The table lists the lattice parameter a and density of 10 crystals of space group R3m that contain phosphorus, calculated with MACE-MPA-0+D3(BJ) in MACE. The mean atomic mass is not a calculated result but follows from the chemical formula.

| crystal | a (Å) | density (g/cm³) | mean atomic mass (u) |
|---|---|---|---|
| Al5As3P2 | 3.9370 | 3.232 | 42.16 |
| Al2PN | 3.4044 | 2.770 | 24.74 |
| B2SbP | 3.4387 | 4.920 | 43.59 |
| In2PN | 3.8438 | 5.586 | 68.66 |
| Ga5AsP4 | 3.8841 | 4.383 | 54.74 |
| Ga2In3As3P2 | 4.1465 | 5.058 | 77.06 |
| Al2Ga3P5 | 3.8546 | 3.436 | 41.80 |
| SnPbAsP | 4.0945 | 5.617 | 107.95 |
| Al3Ga2As3P2 | 3.9444 | 3.879 | 50.71 |
| AlGa3P4 | 3.8576 | 3.695 | 45.01 |

Of all entries, SnPbAsP has the highest density, at 5.617 g/cm³, and Al2PN the lowest density, at 2.770 g/cm³. A higher density mostly goes with a higher mean atomic mass, though not in every case. Compared with Al3Ga2As3P2, B2SbP has a higher density (4.920 g/cm³ versus 3.879 g/cm³) and yet a lower mean atomic mass (43.59 u versus 50.71 u). The lower density of Al3Ga2As3P2 comes from the space its atoms occupy: 21.71 Å³ per atom, against 14.71 Å³ for B2SbP. This outweighs their greater mass. For In2PN and SnPbAsP, the density is almost the same, 5.586 g/cm³ and 5.617 g/cm³, whereas the mean atomic mass is clearly different, 68.66 u and 107.95 u.